### Crystals of space group P-31m: net spin moments per atom

The numbers below are calculated, not measured. They give net spin moments per atom for 6 crystals of space group P-31m, from r2SCAN runs in VASP. The structures were relaxed with PBEsol before these calculations. The mean atomic mass column comes straight from the formula, not from the calculations.

```
crystal,net moment per atom (μB),mean atomic mass (u)
Fe2Ir7,0.726,161.9
Mn2Ir7,0.673,161.7
Fe2N,1.383,41.9
CrAs2O6,0.441,33.1
NiP2O6,0.222,24.1
Li2MnF6,0.333,20.3
```

Crystals with a higher mean atomic mass mostly have a larger net spin moment per atom as well. It's a tendency, not a rule. Fe2Ir7 and Fe2N go against this. Fe2Ir7 has the higher mean atomic mass of the two (161.9 u against 41.9 u), but its net spin moment per atom is smaller: 0.726 μB against 1.383 μB. The largest net spin moment per atom in the table belongs to Fe2N (1.383 μB). The smallest belongs to NiP2O6 (0.222 μB).